# Comparing bulk modulus and minimum optical phonon frequency among crystals that contain mercury

For 7 crystals that contain mercury, the bulk modulus and minimum optical phonon frequency were computed with PBE+D3(BJ). The program used was SIESTA. The table summarises the results.

| crystal | structure | bulk modulus (GPa) | min. optical phonon at Γ (cm⁻¹) |
|---|---|---|---|
| ZnCdHgSe3 | P3m1 | 52.63 | 20.1 |
| MgHg3Te2S2 | P3m1 | 49.29 | 12.2 |
| Mg3HgO4 | Cmmm | 145.16 | 111.0 |
| CdHgTeSe | P3m1 | 46.16 | 17.4 |
| ZnCdHgS3 | P3m1 | 62.24 | 27.7 |
| ZnHgS2 | P3m1 | 64.17 | 36.8 |
| CsHgSb | P6_3/mmc | 24.85 | 22.4 |

The bulk modulus ranges from 24.85 GPa for CsHgSb to 145.16 GPa for Mg3HgO4. There is a general tendency for the minimum optical phonon frequency to be higher where the bulk modulus is higher. The tendency does not hold for every pair. Compare MgHg3Te2S2 and CsHgSb: MgHg3Te2S2 has the higher bulk modulus (49.29 GPa against 24.85 GPa), while its minimum optical phonon frequency is lower (12.2 cm⁻¹ against 22.4 cm⁻¹).